The 10 crystals of space group P-62m in the table are listed with their lattice parameter a and density. These were obtained from calculations with AM05 in VASP. Mean atomic masses are obtained from the formulas, independently of any calculation.

```
crystal       a (Å)  mean atomic mass (u)  density (g/cm³)
TaN          5.1742                  97.5            14.47
Sc3Al3Ga2Ni  6.5910                  46.0             4.57
Cu2Si        6.8704                  51.7             7.21
CaAgAs       7.1075                  74.3             5.97
TaW2N3       4.9658                  98.4            16.08
TaP          6.1357                 106.0            10.09
Al2Ir        7.1016                  82.1             9.50
Sc3Al3Ga2Ru  6.6001                  50.7             4.87
TaMoSi       6.8869                 101.7            11.27
TaAs         6.4257                 127.9            10.90
```

The mean atomic mass and the density tend to rise together. TaP and TaN run against this tendency. TaP has the higher mean atomic mass, 106.0 u against 97.5 u, but its density, 10.09 g/cm³, is lower than the 14.47 g/cm³ of TaN. Although the atoms of TaP are heavier on average than those of TaN, the density of TaP is lower. This follows from the volume per atom, which is 17.4 Å³ for TaP and 11.2 Å³ for TaN. Since density is mean atomic mass over volume per atom, the larger volume accounts for the difference. The 5 crystals that contain tantalum have a mean density of 12.56 g/cm³. The others have a mean of 6.42 g/cm³.